## A table of static permittivity, band gap and density for crystals of four elements

The table lists static permittivity, band gap and density for 12 crystals of four elements. All values were obtained from PBEsol calculations in VASP 6.6.1.

```
crystal,static relative permittivity,band gap (eV),density (g/cm³)
LiGaSiO4 (C2/m),11.27,3.54,4.234
Y2AlCu3O6 (C2/m),11.46,2.32,5.148
LaY2Cu3O6 (C2/m),11.72,2.53,5.248
Cs2LiInCl6 (Fm-3m),12.03,2.87,3.732
Si2GeSnO8 (Cmm2),14.25,2.39,5.607
KLiNb2O6 (C2),14.54,3.61,3.954
TiSiSn2O8 (Cmm2),20.40,1.93,5.774
SiGeSn2O8 (Imm2),22.37,1.64,6.184
RbHf2GaO6 (P4/mmm),23.66,1.65,7.042
Ba2BiSbO6 (C2/m),28.63,1.74,7.487
TaNbBi2O8 (P2),43.14,2.37,8.643
ZrHfTi2O8 (Imm2),222.27,2.34,5.970
```

The highest static permittivity in the table belongs to ZrHfTi2O8 (222.27), the lowest to LiGaSiO4 (11.27). The data show a tendency for density to be higher where static permittivity is higher. Compared with LaY2Cu3O6, KLiNb2O6 has a higher static permittivity (14.54 versus 11.72) and yet a lower density (3.954 g/cm³ versus 5.248 g/cm³). A further exception is Cs2LiInCl6: its static permittivity of 12.03 is higher than the 11.27 of LiGaSiO4, yet its density of 3.732 g/cm³ is lower than that of LiGaSiO4 (4.234 g/cm³). Compared with measurements, PBEsol usually gives band gaps that are too small.